# Densities of states near the Fermi level of crystals of space group I4/mmm

Below you'll find the densities of states near the Fermi level of 12 crystals of space group I4/mmm. Everything was calculated in FLEUR at the LDA level. The atomic positions and cells were relaxed with PBEsol first. The mean atomic mass is fixed by the formula alone and isn't an output of the calculations.

```
crystal   mean atomic mass (u)  DOS within 0.2 eV of the Fermi level (states/eV per atom)
LuC2                      66.3                                                      0.227
YCo2B2                    45.7                                                      0.325
Al3Ag                     47.2                                                      0.328
AgAuSn                   141.2                                                      0.350
Hf2Au                    184.7                                                      0.373
EuAl4                     52.0                                                      0.406
Ir2RuSi6                  72.7                                                      0.437
Hf2Mo3N5                  71.5                                                      0.464
ZrPd2                    101.4                                                      0.620
Ti2GaCu                   57.3                                                      1.092
Ti2AlCu                   46.6                                                      1.170
Ti2InCu                   68.5                                                      1.244
```

As far as this table goes, mean atomic mass and density of states near the Fermi level look unrelated. In the series Ti2AlCu 1.170 states/eV per atom, Ti2GaCu 1.092 states/eV per atom, Ti2InCu 1.244 states/eV per atom, only one element changes down its group, but density of states near the Fermi level goes up and down.

Ti2InCu has the highest density of states near the Fermi level here, 1.244 states/eV per atom. At the other end is LuC2, with 0.227 states/eV per atom. Of the crystals listed, 3 contain copper. Their density of states near the Fermi level averages 1.169 states/eV per atom, against 0.392 states/eV per atom for the remaining ones.